The table lists formation energy and shear modulus for 9 crystals that contain nickel, calculated with PET-OMat-S in UPET.

| crystal | structure | formation energy (eV/atom) | shear modulus (GPa) |
|---|---|---|---|
| CoNi2Pt | P2/m | -0.03 | 100.80 |
| MnFe2Ni9 | Cmmm | -0.10 | 93.84 |
| MnCoNi4Pt2 | Pmm2 | -0.13 | 88.35 |
| Co3Ni2W2 | I4mm | 0.09 | 80.27 |
| Ta8Ni3Pt | I4/m | -0.28 | 78.74 |
| NiPd2RuSi4 | Pm | -0.54 | 74.88 |
| NiPt3As8 | R-3 | -0.43 | 69.39 |
| NiRuGe2 | P2_1 | -0.25 | 61.81 |
| Ni3RuSi8 | C2/m | -0.36 | 41.06 |

Crystals whose formation energy is higher tend to have a higher shear modulus as well. One case against the tendency is Co3Ni2W2 versus MnFe2Ni9: formation energy 0.09 eV/atom against -0.10 eV/atom, but shear modulus 80.27 GPa against 93.84 GPa, so the shear modulus of Co3Ni2W2 is lower. For the 3 entries that contain cobalt, the mean formation energy comes to -0.02 eV/atom, compared with -0.33 eV/atom for the rest.